Films that contain silicon, density of states near the Fermi level and work function

This table holds the calculated density of states near the Fermi level and work function of 12 films that contain silicon. The calculations were done in PySCF 2.15.1 at the LDA level. For the geometry, we used structures that had already been relaxed with PBEsol.

| crystal | crystal structure | film | DOS within 0.2 eV of the Fermi level (states/eV per atom) | work function (eV) |
|---|---|---|---|---|
| SiGe2Pb(11-20) | R3m | 6.3 Å | 0.54 | 4.74 |
| PdPtSi(010) | Amm2 | 3.7 Å | 0.49 | 5.14 |
| Ta3Si4Ge2(001) | – | 13 Å, Si at the surface | 0.59 | 4.64 |
| BaSi2(11-20) | P-3m1 | 10.1 Å | 0.30 | 3.39 |
| WSi2(001) | I4/mmm | 11.7 Å | 0.53 | 4.70 |
| IrSi(100) | Pnma | 5.5 Å | 0.88 | 4.97 |
| SiSn3(110) | I-42d | 8.4 Å | 0.43 | 4.58 |
| W2MoSi6(001) | Fmmm | 6.8 Å | 0.70 | 4.75 |
| La2HgSi2Pb(010) | Imm2 | 9.1 Å | 0.40 | 3.41 |
| LaIrSi3(100) | I4mm | 8.5 Å | 0.48 | 4.40 |
| Ta3Si2Ge2Sn2(001) | – | 13 Å, Sn at the surface | 0.62 | 4.43 |
| Re2Si(110) | I4/mmm | 10.3 Å | 0.63 | 5.14 |

In most cases, the crystal with the larger work function also has the higher density of states near the Fermi level. An exception: PdPtSi(010) has a work function of 5.14 eV and Ta3Si2Ge2Sn2(001) one of 4.43 eV, so the work function of PdPtSi(010) is larger. Even so, the density of states near the Fermi level of PdPtSi(010) (0.49 states/eV per atom) is lower than that of Ta3Si2Ge2Sn2(001) (0.62 states/eV per atom).